### Table of effective electron mass and band gap for crystals that contain hydrogen

The effective electron mass and band gap of 6 crystals that contain hydrogen are given below. These values come from calculations with PBEsol in GPAW 26.7.0. Before these calculations, all structures had been relaxed with PBE. Note on the mass column: it comes from the formula alone, not from the calculations.

| crystal | electron mass (mₑ) | mean atomic mass (u) | band gap (eV) |
|---|---|---|---|
| SrAs2H4O8 (P-1) | 0.52 | 24.6 | 3.74 |
| InHO2 (Pmn2_1) | 0.22 | 37.0 | 1.68 |
| Li2HCl (P4/mbm) | 0.46 | 12.6 | 2.60 |
| NaTeH6O6F (R3) | 0.73 | 18.1 | 3.55 |
| MgAs2H4O8 (P-1) | 0.54 | 20.4 | 3.43 |
| Na2HCl (P4/mbm) | 0.45 | 20.6 | 2.59 |

Look at the column for the effective electron mass. Its largest entry, 0.73 mₑ, is that of NaTeH6O6F. Its smallest entry, 0.22 mₑ, is that of InHO2. There is a general trend between the band gap and the effective electron mass. It is not strict, but a larger band gap mostly means a larger effective electron mass. SrAs2H4O8 and NaTeH6O6F run against this tendency. Although SrAs2H4O8 has the larger band gap (3.74 eV, compared with 3.55 eV for NaTeH6O6F), its effective electron mass of 0.52 mₑ is smaller than the 0.73 mₑ of NaTeH6O6F.